Below you find the mean nearest-neighbour distance and lattice parameter c for 6 crystals of space group P4_2/mnm that contain oxygen. The numbers are calculated values. We used optB88-vdW in SIESTA 5.4.2. The mean atomic mass is not a calculated result. It follows from the formula.

```
crystal  mean nearest-neighbour distance (Å)  mean atomic mass (u)  c (Å)
CdO                                   2.1842                  64.2  3.695
SnO2                                  2.1090                  50.2  3.300
ZrO2                                  2.1136                  41.1  3.277
GeO2                                  1.9208                  34.9  2.953
TiO2                                  1.9609                  26.6  2.974
SiO2                                  1.7848                  20.0  2.716
```

CdO has the largest lattice parameter c in the table, at 3.695 Å. SiO2 has the smallest lattice parameter c, at 2.716 Å. Compare the mean atomic mass with the lattice parameter c. On the whole, a higher mean atomic mass comes with a larger lattice parameter c. Take GeO2 and TiO2. The mean atomic mass of GeO2 is higher, 34.9 u against 26.6 u. But its lattice parameter c is smaller, 2.953 Å against 2.974 Å.